For 10 ruthenium vacancies, the outward shift of the neighbours, maximum shift of a host atom and defect formation energy were calculated with PBE in Quantum ESPRESSO 7.5. The values are given below.

| crystal | crystal structure | defect | mean outward shift of neighbours (Å) | max. shift of a host atom (Å) | defect formation energy (eV) |
|---|---|---|---|---|---|
| Al4CuRu | R-3m | Ru vacancy, cell of 23 atoms | 0.011 | 0.02 | 1.61 |
| Ru | hcp | Ru vacancy, cell of 35 atoms | -0.002 | 0.02 | 2.79 |
| Ru6WMo | P-6m2 | Ru vacancy (site 2 of 2), cell of 23 atoms | -0.013 | 0.05 | 2.76 |
| ScRuP | P-62m | Ru vacancy, cell of 26 atoms | -0.014 | 0.07 | 1.25 |
| Al2RhRu | Pm | Ru vacancy (site 1 of 3), cell of 23 atoms | -0.016 | 0.03 | 1.32 |
| Al2Ru | I4/mmm | Ru vacancy, cell of 26 atoms | -0.025 | 0.07 | 0.86 |
| RuGe | P2_13 | Ru vacancy, cell of 31 atoms | -0.062 | 0.17 | 0.15 |
| NbAlRu2 | Heusler | Ru vacancy, cell of 31 atoms | -0.063 | 0.08 | 2.52 |
| TiTaRu2 | Heusler | Ru vacancy, cell of 31 atoms | -0.082 | 0.09 | 1.47 |
| AlAgRhRu | F-43m | Ru vacancy, cell of 31 atoms | -0.108 | 0.26 | -0.67 |

Where the outward shift of the neighbours is larger, the maximum shift of a host atom is mostly smaller. The Ru vacancy in Ru6WMo and the Ru vacancy in Al2RhRu run against this. The Ru vacancy in Ru6WMo has the larger outward shift of the neighbours (-0.013 Å against -0.016 Å), but its maximum shift of a host atom, 0.05 Å, is larger than the 0.03 Å of the Ru vacancy in Al2RhRu. Only neutral defects were considered, and atoms were taken as exchanged with the pure elements.